Listed below are 10 crystals of two elements together with their minimum direct gaps, as obtained from calculations with PBEsol in VASP 6.6.1. Prior to these calculations, the structures had been relaxed with LDA. The mean atomic mass in the table is not a calculated result but follows directly from the chemical formula.

| crystal | structure | minimum direct gap (eV) | mean atomic mass (u) |
|---|---|---|---|
| Ba3Pb2 | P4_32_12 | 0.6 | 165.3 |
| Ba3Sn2 | P4_32_12 | 0.6 | 129.9 |
| Ta2O5 | Pmmn | 2.7 | 63.1 |
| Ta2O5 | Cmmm | 2.7 | 63.1 |
| ZnS | P6_3mc | 2.3 | 48.7 |
| GaN | NiAs type | 2.0 | 41.9 |
| GaN | wurtzite | 2.1 | 41.9 |
| Al2O3 | C2/m | 5.0 | 20.4 |
| SiC | P6_3mc | 3.2 | 20.0 |
| SiO2 | P4_12_12 | 5.6 | 20.0 |

Crystals with a larger minimum direct gap tend to have a lower mean atomic mass, although the relation is not strict. Against this tendency, Ta2O5 (Pmmn) has a larger minimum direct gap than GaN (NiAs type) (2.7 eV and 2.0 eV) but a higher mean atomic mass (63.1 u and 41.9 u). Ta2O5 (Cmmm) and GaN (wurtzite) also depart from the tendency. The minimum direct gap of Ta2O5 (Cmmm) is larger (2.7 eV compared with 2.1 eV), but its mean atomic mass is higher, at 63.1 u against 41.9 u for GaN (wurtzite). A comparison of group means shows that the 4 crystals that contain oxygen average 4.0 eV in minimum direct gap, and the others 1.8 eV.